### Crystals of space group I4_1/amd and their calculated band gap, maximum zone-centre phonon frequency without LO shift and mean nearest-neighbour distance

For 10 crystals of space group I4_1/amd, the band gap, maximum zone-centre phonon frequency without LO shift and mean nearest-neighbour distance were calculated with PBEsol using the unnamed plane-wave code, and the results are collected in the table below.

```
crystal   band gap (eV)  max. phonon at Γ, no LO shift (cm⁻¹)  mean nearest-neighbour distance (Å)
Zn2Bi               0.0                                   173                                2.893
ThGa2               0.0                                   269                                2.689
Co3Ni2Pt            0.0                                   274                                2.470
HfCdN2              0.6                                   515                                2.208
Li2ZnO4             0.0                                   549                                1.885
BaCu2O2             1.2                                   610                                1.974
Ti2N                0.0                                   653                                2.030
TaInO4              2.7                                   873                                2.004
TaGaO4              3.7                                   923                                1.844
TaAlO4              3.8                                   960                                1.779
```

As one element is replaced by its heavier group neighbours (TaAlO4 3.8 eV, TaGaO4 3.7 eV, TaInO4 2.7 eV), the band gap declines steadily. On the whole, the maximum zone-centre phonon frequency without LO shift is higher where the band gap is larger. HfCdN2 departs from this tendency: its band gap is larger than that of Ti2N (0.6 eV against 0.0 eV), yet its maximum zone-centre phonon frequency without LO shift is lower (515 cm⁻¹ against 653 cm⁻¹).